Runs in VASP with LDA gave the formation energy and density of states near the Fermi level of the 11 crystals that contain tungsten listed in the table. The mean atomic mass in the table was not calculated in these runs. It follows from the formula.

| crystal | structure | formation energy (eV/atom) | DOS within 0.2 eV of the Fermi level (states/eV per atom) | mean atomic mass (u) |
|---|---|---|---|---|
| RuW | WC type | 0.0933 | 0.78 | 142.5 |
| WMo2 | Cmmm | −0.0093 | 0.54 | 125.2 |
| CoW | Pmma | −0.0324 | 0.82 | 121.4 |
| NbWMo | Fmm2 | −0.0750 | 0.48 | 124.2 |
| TiW2 | CdI2 type | −0.0985 | 1.02 | 138.5 |
| TaWSiC | R3m | −0.1769 | 0.71 | 101.2 |
| Ir2W | Cmcm | −0.3147 | 0.58 | 189.4 |
| WB | I4_1/amd | −0.4200 | 0.30 | 97.3 |
| WP2 | Cmc2_1 | −0.5004 | 0.18 | 81.9 |
| TiWSi4 | F222 | −0.5284 | 0.33 | 57.3 |
| NbWS4 | P-6m2 | −1.1159 | 0.41 | 67.5 |

TiW2 came out with the highest density of states near the Fermi level (1.02 states/eV per atom), while WP2 had the lowest density of states near the Fermi level (0.18 states/eV per atom). Crystals with a higher mean atomic mass mostly had a higher density of states near the Fermi level as well. One case ran the other way: Ir2W, with the higher mean atomic mass (189.4 u against 121.4 u for CoW), had a density of states near the Fermi level of 0.58 states/eV per atom, lower than the 0.82 states/eV per atom of CoW.